## Crystals that contain boron: calculated volume per atom and effective electron mass

This table contains 12 crystals that contain boron. Their volume per atom and effective electron mass were computed in Quantum ESPRESSO 7.5 with PBEsol. The mean atomic mass is included for reference and follows from the formula rather than from the calculations.

```
crystal	structure	volume per atom (Å³)	electron mass (mₑ)	mean atomic mass (u)
ScBSe3	R-3c	21.735	0.7	58.5
InBN2	P-4m2	9.874	0.2	38.4
AlInBN3	P3m1	10.485	0.3	32.4
ScGaB2N4	P-42m	8.895	1.1	24.0
AlB3P4	Cm	13.563	0.4	22.9
Al2GaB3N6	Cm	8.317	0.6	20.0
Al2BN3	P6_3mc	9.001	0.5	17.8
B12AsP	R3m	8.932	0.4	16.8
Al3B5N8	Cm	7.530	0.4	15.4
AlB2N3	Imm2	7.247	0.4	15.1
B4PN3	Pm	7.264	0.4	14.5
LiAgB2H8	P3m1	9.566	0.7	12.0
```

For ScBSe3 a volume per atom of 21.735 Å³ was obtained, the largest in the set, and for AlB2N3 one of 7.247 Å³, the smallest. Where the mean atomic mass is higher, the volume per atom is mostly larger too.

Against the trend, a higher mean atomic mass is found for Al2GaB3N6 than for LiAgB2H8 (20.0 u and 12.0 u), whereas the volume per atom of Al2GaB3N6 is smaller: 8.317 Å³, compared with 9.566 Å³. A further exception is found for InBN2 and AlB3P4: the mean atomic mass of InBN2 is higher (38.4 u against 22.9 u), yet its volume per atom is smaller (9.874 Å³ against 13.563 Å³). The 8 crystals that contain nitrogen have a mean volume per atom of 8.577 Å³. For the others, the mean is 13.449 Å³.